The table lists Fermi velocity and mean nearest-neighbour distance for 11 crystals that contain zirconium, all calculated at the r2SCAN level with the unnamed code.

```
crystal           mean Fermi velocity (×10⁵ m/s)  mean nearest-neighbour distance (Å)
ZrVN2 (Pmm2)                               2.625                               2.1629
ZrCrN2 (P-3m1)                             5.272                               2.1762
ZrAlCN (P4/mmm)                            5.257                               2.2192
ZrWC2 (P-6m2)                              3.064                               2.2205
ZrVSiN (R3m)                               3.176                               2.2283
ZrO (rock salt)                            7.686                               2.2878
ZrTiSiN (R3m)                              4.808                               2.2884
ZrP2 (P6/mmm)                              7.764                               2.5407
ZrSi2 (fluorite)                           4.938                               2.7232
Zr2Au (I4/mmm)                             4.499                               2.9853
Zr2Ag (I4/mmm)                             4.369                               3.0240
```

- At 7.764 ×10⁵ m/s, the Fermi velocity of ZrP2 is the highest in the set, while ZrVN2 sits at the bottom with 2.625 ×10⁵ m/s.
- No clear relation between mean nearest-neighbour distance and Fermi velocity shows up in this table.
- Similar mean nearest-neighbour distance, different Fermi velocity: ZrAlCN has 2.2192 Å and 5.257 ×10⁵ m/s, ZrVSiN has 2.2283 Å and 3.176 ×10⁵ m/s.